# Crystals of space group C2: mean nearest-neighbour distance, formation energy and density

We ran SevenNet-0 calculations in SevenNet 0.13.0 for 19 crystals of space group C2. The table shows the resulting mean nearest-neighbour distance, formation energy and density.

| crystal | mean nearest-neighbour distance (Å) | formation energy (eV/atom) | density (g/cm³) |
|---|---|---|---|
| HfSiO4 | 1.707 | -3.113 | 3.21 |
| Ga2Cd4AgAuO8 | 2.020 | -1.041 | 6.75 |
| ZrHf5S2 | 2.480 | -0.648 | 10.50 |
| La3YTe4O4 | 2.564 | -2.453 | 6.42 |
| ZrHfO4 | 1.964 | -3.181 | 3.05 |
| Al4N3F3 | 1.894 | -1.966 | 3.52 |
| Si2SnO6 | 1.668 | -2.338 | 3.33 |
| AlBN2 | 1.558 | -1.133 | 2.98 |
| YScAl2N4 | 2.077 | -1.377 | 4.54 |
| Zr2Hf2TiWN6 | 2.197 | -1.426 | 10.50 |
| Al2In2S5O | 2.251 | -0.932 | 4.14 |
| Ti3GeO8 | 1.790 | -2.703 | 1.99 |
| HfNbN2 | 2.195 | -1.416 | 10.87 |
| SiO2 | 1.627 | -2.807 | 1.90 |
| LuSbAs | 2.820 | -0.740 | 8.48 |
| Pd5Pt3Mo4 | 2.722 | -0.275 | 13.58 |
| HfCoNiSi2 | 2.368 | -0.790 | 8.65 |
| FePdSnPb3 | 2.900 | 0.018 | 10.88 |
| Zr3Hf5Si8 | 2.588 | -0.872 | 8.29 |

The highest formation energy is found for FePdSnPb3 (0.018 eV/atom), the lowest formation energy for ZrHfO4 (-3.181 eV/atom). Where the density is higher, the formation energy is usually higher too. Not all crystals follow this. La3YTe4O4 has a higher density than AlBN2, 6.42 g/cm³ against 2.98 g/cm³. Its formation energy, -2.453 eV/atom, is still lower than the -1.133 eV/atom of AlBN2. HfNbN2 and FePdSnPb3 have nearly the same density (10.87 g/cm³ and 10.88 g/cm³). Their formation energy differs clearly: -1.416 eV/atom against 0.018 eV/atom. Whether every crystal here can be made is not clear from these calculations. Some are hypothetical.